# Data for films with (010) faces: calculated surface energy and work function

This table collects calculated surface energy and work function for 13 films with (010) faces. The method throughout is LDA, and the program is GPAW.

<table>
<tr><th>crystal</th><th>crystal structure</th><th>film</th><th>surface energy (J/m²)</th><th>work function (eV)</th></tr>
<tr><td>TaNbN2(010)</td><td>Imm2</td><td>8.6 Å</td><td>3.75</td><td>5.01</td></tr>
<tr><td>MnCoSi(010)</td><td>Pnma</td><td>5.3 Å</td><td>2.97</td><td>5.00</td></tr>
<tr><td>TiCoNi2Si2(010)</td><td>Pmc2_1</td><td>6.8 Å</td><td>2.61</td><td>4.30</td></tr>
<tr><td>ZrTiSi4(010)</td><td>Amm2</td><td>3.6 Å</td><td>2.32</td><td>4.54</td></tr>
<tr><td>Sc2AlIn3N6(010)</td><td>C2/m</td><td>4.8 Å</td><td>2.29</td><td>3.86</td></tr>
<tr><td>TaVF(010)</td><td>Cm</td><td>6.1 Å</td><td>1.96</td><td>3.91</td></tr>
<tr><td>WP2(010)</td><td>Cmc2_1</td><td>11.1 Å</td><td>1.84</td><td>5.10</td></tr>
<tr><td>TiO(010)</td><td>C2/m</td><td>6.1 Å</td><td>1.56</td><td>3.08</td></tr>
<tr><td>PdPtSi2(010)</td><td>P2_1/m</td><td>3.6 Å</td><td>1.52</td><td>5.09</td></tr>
<tr><td>VWO4(010)</td><td>Cmmm</td><td>6.7 Å</td><td>1.12</td><td>5.96</td></tr>
<tr><td>V2Mn2O7(010)</td><td>C2/m</td><td>12.8 Å</td><td>0.92</td><td>4.96</td></tr>
<tr><td>PdPTe(010)</td><td>Cm</td><td>9.1 Å</td><td>0.85</td><td>5.11</td></tr>
<tr><td>TiNbO4(010)</td><td>Cmmm</td><td>10.0 Å</td><td>0.79</td><td>4.38</td></tr>
</table>

For these crystals the surface energy and the work function appear unrelated, at least in any way that is clear from the table. Averaged over the 4 crystals that contain titanium, the work function is 4.08 eV, compared with 4.89 eV for the rest.